This table gives calculated electron affinity and ionisation energy for 7 sheets that contain antimony. The method is LDA, and the program is SIESTA.

```
crystal            form  electron affinity (eV)  ionisation energy (eV)
LiSbSe2    single layer                    5.09                     5.1
BiSbS3     single layer                    5.43                     6.4
BiSbTe2Se  single layer                    4.63                     5.4
BaSb2Te4   single layer                    4.63                     5.5
NaSbTeSe   single layer                    4.62                     4.9
Sb4Te5Se       2 layers                    4.68                     5.0
Sb2Te3         2 layers                    4.50                     4.9
```

Of all entries, BiSbS3 shows the largest electron affinity and Sb2Te3 the smallest electron affinity. As a rule, though not without exceptions, a higher ionisation energy goes with a larger electron affinity in this table. BaSb2Te4 and LiSbSe2 go against the tendency. With 5.5 eV against 5.1 eV, the ionisation energy of BaSb2Te4 is higher, while its electron affinity, 4.63 eV, is smaller than that of LiSbSe2, 5.09 eV.